Calculated electronic permittivity and volume per atom for crystals that contain oxygen

Let's look at 19 crystals that contain oxygen. We use the unnamed code with r2SCAN to calculate their electronic permittivity and volume per atom, and the table sums them up.

```
crystal     structure  electronic relative permittivity  volume per atom (Å³)
MgSnB2O6          R-3                             3.173                  9.59
HfSi3O8          C222                             3.402                  9.83
Li2SO4           Fddd                             2.430                 10.02
HfSiO4         I4_1md                             4.039                 10.19
La2MgSiO6         R-3                             4.362                 11.06
KLaTi2O6         Amm2                             5.772                 11.94
SrTi2PbO6        Pmm2                             5.798                 12.37
LuYO3            C2/m                             4.167                 13.11
PbTiO3           P4mm                             5.938                 13.24
NbBiO4            P-1                             5.740                 13.75
Na2SeO4          Fddd                             2.391                 13.77
ScAgO2       P6_3/mmc                             5.378                 13.78
Lu4SO5             C2                             4.366                 15.16
SrGa2Ge2O8        P-3                             2.835                 15.18
SrCa2O3          Immm                             3.525                 15.81
RbIO3             R3m                             3.316                 18.73
Ba2SrO3          Cmcm                             4.038                 19.32
Na6S5O           P31m                             3.332                 21.01
CsTlO            C2/m                             4.611                 28.58
```

If we plot volume per atom against electronic permittivity for these crystals, we get no clear pattern. The 3 crystals that contain titanium have a mean electronic permittivity of 5.836, and the others have one of 3.819.